### Crystals of space group Cm that contain cadmium: mean nearest-neighbour distance and shear modulus

For this table I ran UPET with PET-OMat-S on 12 crystals of space group Cm that contain cadmium and took their mean nearest-neighbour distance and shear modulus from the output.

\begin{tabular}{lrr}
\hline
crystal & mean nearest-neighbour distance (Å) & shear modulus (GPa) \\
\hline
ZnCdCo2O4 & 2.02 & 28.5 \\
MgZn3Cd2O6 & 2.03 & 32.6 \\
MnCdO2 & 2.12 & 22.5 \\
ZnBe2CdSe4 & 2.33 & 31.7 \\
ZnBe2CdTe2Se2 & 2.40 & 27.5 \\
MnCdS2 & 2.46 & 15.8 \\
AlGa2Cd3As3Se3 & 2.53 & 25.1 \\
Zn2CdHg3Te3S3 & 2.53 & 17.3 \\
ZnCd2Hg3Te3S3 & 2.57 & 15.1 \\
MnCdSe2 & 2.58 & 12.8 \\
Zn3CdHgTe5 & 2.72 & 18.0 \\
Mg3Al3Cd & 2.95 & 17.8 \\
\hline
\end{tabular}

Where the mean nearest-neighbour distance is larger, the shear modulus is mostly lower. One case that goes against this is Zn3CdHgTe5 and MnCdS2: Zn3CdHgTe5 has the larger mean nearest-neighbour distance of the two (2.72 Å against 2.46 Å), yet its shear modulus of 18.0 GPa is higher than the 15.8 GPa of MnCdS2.

Mg3Al3Cd comes out on top in mean nearest-neighbour distance at 2.95 Å, while ZnCdCo2O4 sits at the bottom with 2.02 Å. Going down the group, the mean nearest-neighbour distance rises at every step: MnCdO2 2.12 Å, MnCdS2 2.46 Å, MnCdSe2 2.58 Å.